The table below lists the energy above the bulk and maximum atomic spin moment of 6 sheets that contain bromine. All values were calculated with rVV10 in VASP 6.6.1.

| crystal | form | energy above the bulk (J/m²) | max. spin moment of an atom (μB) |
|---|---|---|---|
| MnNiBr2Cl2 | 2 layers | 0.276 | 4.4 |
| CdFeBr4 | single layer | 0.268 | 3.5 |
| FeBr2 | single layer | 0.291 | 3.5 |
| CrCuBr4 | single layer | 0.299 | 3.0 |
| CrCoS2Br2 | single layer | 0.345 | 2.8 |
| MnFePBr | 3 layers | 0.556 | 2.6 |

The energy above the bulk and the maximum atomic spin moment broadly run in opposite directions. The tendency does not hold for MnNiBr2Cl2 and CdFeBr4. Although the energy above the bulk is higher for MnNiBr2Cl2, at 0.276 J/m² compared with 0.268 J/m², its maximum atomic spin moment of 4.4 μB is larger than the 3.5 μB of CdFeBr4. Of all crystals in the table, MnNiBr2Cl2 has the largest maximum atomic spin moment, at 4.4 μB. The smallest maximum atomic spin moment belongs to MnFePBr, at 2.6 μB.